Comparing density of states near the Fermi level and Fermi velocity across crystals of three elements

Below, the table shows the density of states near the Fermi level and Fermi velocity of 18 crystals of three elements, as we calculate them with PBE in FLEUR. For the geometry, we rely on a prior relaxation with r2SCAN. Unlike the other columns, the mean atomic mass is not a calculated result but follows from the formula.

\begin{tabular}{lrrrr}
\hline
crystal & structure & DOS within 0.2 eV of the Fermi level (states/eV per atom) & mean Fermi velocity (×10⁵ m/s) & mean atomic mass (u) \\
\hline
TiWC & P3m1 & 0.32 & 2.19 & 81.24 \\
AlMoN2 & P3m1 & 0.75 & 2.31 & 37.74 \\
Ti2AlPt & P3m1 & 0.78 & 2.45 & 79.45 \\
Ti2AlCu & P3m1 & 0.58 & 2.68 & 46.57 \\
Ti2AlRu & P3m1 & 0.83 & 2.69 & 55.95 \\
ScZn2Ru & Heusler & 1.06 & 3.39 & 69.20 \\
ZrWGe2 & P-6m2 & 0.89 & 3.73 & 105.08 \\
HfTiSi2 & R-3m & 0.25 & 3.92 & 70.63 \\
Ta2CuRu & P4mm & 0.48 & 3.94 & 131.63 \\
TiTaNb2 & Heusler & 1.87 & 4.05 & 103.66 \\
ZnPbTe2 & R-3m & 0.18 & 5.63 & 131.94 \\
TaNbC2 & P-6m2 & 0.46 & 5.86 & 74.47 \\
GaCuTe2 & R-3m & 0.61 & 6.78 & 97.12 \\
NbW2Mo & P2/m & 0.42 & 7.58 & 139.13 \\
AuHg2Bi & F-43m & 0.53 & 7.84 & 201.78 \\
TaWC2 & P4/mmm & 0.40 & 8.46 & 97.20 \\
AlInBi2 & Amm2 & 0.39 & 8.83 & 139.94 \\
GaAlSb2 & C222 & 0.37 & 10.21 & 85.06 \\
\hline
\end{tabular}

Most crystals follow one pattern here: the higher the mean atomic mass, the higher the Fermi velocity. Compared with GaAlSb2, ZnPbTe2 goes against the trend. It has a higher mean atomic mass, 131.94 u instead of 85.06 u, and still its Fermi velocity of 5.63 ×10⁵ m/s is lower than the 10.21 ×10⁵ m/s of GaAlSb2. The highest Fermi velocity we find is that of GaAlSb2, 10.21 ×10⁵ m/s, and the lowest Fermi velocity is that of TiWC, 2.19 ×10⁵ m/s.